This table gives calculated values of the effective hole mass and minimum direct gap for 7 crystals that contain yttrium. All calculations were carried out with PBEsol in VASP.

```
crystal           structure  hole mass (mₑ)  minimum direct gap (eV)
Y6AlInN8               C2/m            0.67                     0.83
YMgGaO4                I4mm            1.49                     3.43
YGaO3      cubic perovskite            0.79                     3.42
Y3Sc2InN6                Pm            0.44                     0.50
YTaS4                  P2/c            0.41                     1.18
YTaGe2O8              I-4m2            2.58                     3.73
Y2Br3N                 Ibam            0.60                     2.85
```

The largest minimum direct gap here is that of YTaGe2O8, 3.73 eV, and the smallest is found for Y3Sc2InN6, 0.50 eV. The minimum direct gap and the effective hole mass broadly move together. A crystal with a larger minimum direct gap will usually have a larger effective hole mass, though not always. The trend does not hold everywhere. Compare YTaS4 and Y6AlInN8, with a minimum direct gap of 1.18 eV and 0.83 eV respectively. Although YTaS4 has the larger minimum direct gap, its effective hole mass of 0.41 mₑ is smaller than the 0.67 mₑ found for Y6AlInN8. For the 3 crystals that contain oxygen, the mean minimum direct gap comes to 3.53 eV. For all other crystals it is 1.34 eV.